Table of lattice parameter b, lattice parameter c and formation energy for crystals of space group Cmmm that contain selenium

The table below lists the lattice parameter b, lattice parameter c and formation energy of 6 crystals of space group Cmmm that contain selenium, as calculated with LDA in SIESTA 5.4.2.

| crystal | b (Å) | c (Å) | formation energy (eV/atom) |
|---|---|---|---|
| Hf3TiSe8 | 13.010 | 4.843 | -0.940 |
| GeSnSe2O2 | 9.013 | 3.591 | -0.765 |
| ZrSnSe4 | 8.988 | 3.936 | -0.676 |
| HfSnSe4 | 8.934 | 3.935 | -0.652 |
| TiSnSe4 | 8.730 | 3.873 | -0.559 |
| NbCrSe4 | 8.602 | 3.519 | -0.475 |

The ranking by lattice parameter b is the exact reverse of the ranking by formation energy for every crystal in the table. Of the crystals listed, Hf3TiSe8 has the largest lattice parameter b, 13.010 Å, and NbCrSe4 has the smallest lattice parameter b, 8.602 Å.